Here we give the mean nearest-neighbour distance and density of 16 crystals of space group P6_3/mcm. The values come from r2SCAN calculations in VASP 6.6.1. The mean atomic mass comes from the formula alone, not from the calculations.

\begin{tabular}{lrrr}
\hline
crystal & mean nearest-neighbour distance (Å) & density (g/cm³) & mean atomic mass (u) \\
\hline
Na2CO3 & 1.66 & 2.751 & 18 \\
Ba3P & 3.14 & 3.129 & 111 \\
Rb2CO3 & 1.84 & 3.714 & 38 \\
Sc5Ga3 & 2.83 & 4.277 & 54 \\
In2CO3 & 1.80 & 5.071 & 48 \\
Sc5Sn3 & 2.92 & 5.136 & 73 \\
Y5Sn3 & 3.11 & 5.807 & 100 \\
La5Sn3 & 3.31 & 6.283 & 131 \\
Ti3V2Ge3 & 2.55 & 6.397 & 58 \\
Zr5AlSn3 & 2.88 & 7.190 & 93 \\
Sc5Pb3 & 2.95 & 7.224 & 106 \\
Zr5CuSn3 & 2.84 & 7.640 & 97 \\
Tl2CO3 & 1.82 & 7.793 & 78 \\
Zr5Sb4 & 2.91 & 7.811 & 105 \\
La5Bi3 & 3.31 & 7.915 & 165 \\
Zr5ZnPb3 & 2.88 & 9.562 & 127 \\
\hline
\end{tabular}

The table shows a trend. When the mean atomic mass is higher, the mean nearest-neighbour distance is mostly larger too. Among the departures from this tendency is Zr5ZnPb3. Its mean atomic mass of 127 u exceeds the 100 u of Y5Sn3, whereas its mean nearest-neighbour distance (2.88 Å) is smaller than the 3.11 Å found for Y5Sn3.